Here you find calculated lattice parameter c, effective electron mass, longitudinal speed of sound and elastic constant C44 for 6 crystals of space group R3. The method is r2SCAN+rVV10, and the program is the unnamed code.

| crystal | c (Å) | electron mass (mₑ) | longitudinal speed of sound (km/s) | C44 (GPa) |
|---|---|---|---|---|
| PbSb2O6 | 14.28 | 1.823 | 3.98 | 50.37 |
| YSc2AlO6 | 14.10 | 1.695 | 8.31 | 87.31 |
| YScAl2O6 | 13.52 | 0.848 | 8.48 | 89.90 |
| MgHf2ZnO6 | 14.03 | 0.440 | 5.76 | 56.72 |
| MgZnGe2O6 | 13.76 | 0.302 | 7.48 | 65.35 |
| MgZnSn2O6 | 14.03 | 0.268 | 6.51 | 57.08 |

Of all crystals in the table, YScAl2O6 has the highest longitudinal speed of sound (8.48 km/s). PbSb2O6 has the lowest longitudinal speed of sound (3.98 km/s). Rank the crystals by longitudinal speed of sound and then by elastic constant C44. Both rankings are the same, without exception.